Each row gives the calculated gap between filled and empty levels and defect formation energy for one of 6 point defects in crystals that contain arsenic. The calculations used PBE, run in SIESTA 5.4.2.

```
crystal,crystal structure,defect,gap between filled and empty levels (eV),defect formation energy (eV)
ZnGeAsN,P3m1,"As-on-Ge antisite, cell of 36 atoms",0.0,1.4
Ga2SbAs,P-4m2,"Ga vacancy, cell of 31 atoms",0.0,2.2
AlGa2As2P,Imm2,"Ga-on-Al antisite, cell of 30 atoms",1.1,0.4
Ga2In3As4P,R3m,"As vacancy (site 2 of 4), cell of 29 atoms",0.0,2.8
AlBAs2,P-4m2,"Al-on-B antisite, cell of 32 atoms",0.8,-1.4
AlGaInAs3,Imm2,"Ga-on-In antisite, cell of 30 atoms",0.4,-0.3
```

Crystals with a higher defect formation energy tend to have a smaller gap between filled and empty levels. Compare the Ga-on-Al antisite in AlGa2As2P and the Al-on-B antisite in AlBAs2. The defect formation energy is higher for the Ga-on-Al antisite in AlGa2As2P (0.4 eV) than for the Al-on-B antisite in AlBAs2 (−1.4 eV), while the gap between filled and empty levels is larger for the Ga-on-Al antisite in AlGa2As2P (1.1 eV) than for the Al-on-B antisite in AlBAs2 (0.8 eV).